The transverse speed of sound, Young's modulus, formation energy and Poisson's ratio of crystals of space group P2/m from calculation

For 11 crystals of space group P2/m, the table gives the transverse speed of sound, Young's modulus, formation energy and Poisson's ratio as calculated with MACE-MPA-0 in MACE.

| crystal | transverse speed of sound (km/s) | Young's modulus (GPa) | formation energy (eV/atom) | Poisson's ratio |
|---|---|---|---|---|
| TiNb3 | 1.48 | 47 | 0.0134 | 0.442 |
| LiGa2Cd | 0.98 | 16 | -0.1347 | 0.428 |
| AlAgPt2W12 | 2.27 | 254 | 0.0915 | 0.358 |
| ZnFe6Ge | 2.43 | 126 | 0.0677 | 0.358 |
| NbMo3 | 3.21 | 269 | -0.0699 | 0.347 |
| Ru5Si3Ge2 | 3.31 | 274 | -0.4728 | 0.343 |
| GaInCu2O4 | 2.76 | 123 | -1.3475 | 0.340 |
| Pb8TeSe6S | 1.66 | 55 | -0.5437 | 0.286 |
| Ti3GeO8 | 4.79 | 266 | -2.8291 | 0.272 |
| ScAl2InN4 | 4.86 | 319 | -0.9553 | 0.249 |
| MnRhP4 | 4.42 | 270 | -0.5672 | 0.240 |

A higher Poisson's ratio mostly goes with a higher formation energy. One exception is TiNb3, whose Poisson's ratio (0.442) is higher than that of AlAgPt2W12 (0.358) while its formation energy (0.0134 eV/atom) is lower than that of AlAgPt2W12 (0.0915 eV/atom). AlAgPt2W12 has the highest formation energy in the table (0.0915 eV/atom), and Ti3GeO8 has the lowest formation energy (-2.8291 eV/atom).